We run HSEsol calculations in VASP 6.6.1 on 8 films with (10-10) faces and collect their electron affinity and minimum direct gap in the table below. The geometry comes from another method: we relax each crystal structure with PBE before computing anything else.

| crystal | crystal structure | film | electron affinity (eV) | minimum direct gap (eV) |
|---|---|---|---|---|
| SiC(10-10) | wurtzite | 13.4 Å, H-capped | 2.06 | 3.873 |
| CuCl(10-10) | wurtzite | 13.2 Å | 4.05 | 2.633 |
| BP(10-10) | wurtzite | 11.1 Å | 4.23 | 2.269 |
| CaMgS2(10-10) | R-3m | 4.5 Å | 2.58 | 3.120 |
| Zn2SeS(10-10) | P6_3mc | 3.4 Å | 3.18 | 3.304 |
| ZnTe(10-10) | wurtzite | 11.3 Å | 3.43 | 2.368 |
| AlN(10-10) | wurtzite | 13.6 Å | 2.70 | 3.965 |
| MgTe(10-10) | NiAs type | 18.3 Å | 4.36 | 2.064 |

Of all these crystals, SiC(10-10) shows the smallest electron affinity at 2.06 eV, while MgTe(10-10) reaches 4.36 eV, the largest electron affinity here. Minimum direct gap and electron affinity tend to pull in opposite directions here: a larger minimum direct gap usually comes with a smaller electron affinity. CuCl(10-10) breaks this: its minimum direct gap is 2.633 eV against 2.368 eV for ZnTe(10-10), so it has the larger minimum direct gap, yet its electron affinity of 4.05 eV is larger than the 3.43 eV of ZnTe(10-10).